The c-axis lattice thermal conductivity at 300 K, volume per atom and density of crystals of space group I-42d

For 7 crystals of space group I-42d, the c-axis lattice thermal conductivity at 300 K, volume per atom and density were calculated with PET-OMAD-S in UPET 0.3.1. The values are collected in the following table.

```
crystal,c-axis lattice thermal conductivity at 300 K (W/(m K)),volume per atom (Å³),density (g/cm³)
MgCdTe2,4.61,33.770,4.818
In2BiAs,3.07,32.662,6.527
MgCdS2,7.68,23.576,3.536
InCuSe2,5.77,24.091,5.795
SiS2,10.41,21.757,2.346
GaAlP2,36.95,20.293,3.245
MgZnS2,12.80,20.848,3.063
```

The table shows a tendency for the volume per atom to be smaller in crystals whose c-axis lattice thermal conductivity at 300 K is higher. One counterexample is MgCdTe2, whose c-axis lattice thermal conductivity at 300 K of 4.61 W/(m K) is higher than that of In2BiAs (3.07 W/(m K)). Its volume per atom of 33.770 Å³ is nevertheless larger than the 32.662 Å³ found for In2BiAs. With 36.95 W/(m K), the c-axis lattice thermal conductivity at 300 K of GaAlP2 is the highest in the table. That of In2BiAs, 3.07 W/(m K), is the lowest.